Computed maximum atomic spin moments across crystals of space group F-43m

Here are calculated values for 8 crystals of space group F-43m, covering maximum atomic spin moments, obtained with LDA using Quantum ESPRESSO 7.5. The geometries used here come from an earlier relaxation with PBEsol. Unlike the other columns, the mean atomic mass is simply worked out from the formula.

<table>
<tr><th>crystal</th><th>mean atomic mass (u)</th><th>max. spin moment of an atom (μB)</th></tr>
<tr><td>AlFe4GeO8</td><td>32.2</td><td>3.5</td></tr>
<tr><td>Al4FeHgSe8</td><td>71.2</td><td>3.1</td></tr>
<tr><td>MnIn4FeO8</td><td>49.9</td><td>3.9</td></tr>
<tr><td>CoNiCuSn</td><td>75.0</td><td>0.3</td></tr>
<tr><td>CoCuAgSn</td><td>87.3</td><td>0.4</td></tr>
<tr><td>NbFeCoSi</td><td>58.9</td><td>1.1</td></tr>
<tr><td>MnFeCoSn</td><td>72.1</td><td>2.7</td></tr>
<tr><td>Mn2CoGe</td><td>60.4</td><td>2.5</td></tr>
</table>

There is a general tendency for the mean atomic mass to be lower where the maximum atomic spin moment is larger, with some exceptions. This does not hold for Al4FeHgSe8 and NbFeCoSi: the maximum atomic spin moment of Al4FeHgSe8 is larger (3.1 μB compared with 1.1 μB), but its mean atomic mass is higher, 71.2 u against 58.9 u. The 5 crystals that contain cobalt have a mean maximum atomic spin moment of 1.4 μB, against 3.5 μB for the rest. Of all the entries, MnIn4FeO8 shows the largest maximum atomic spin moment (3.9 μB) and CoNiCuSn the smallest (0.3 μB).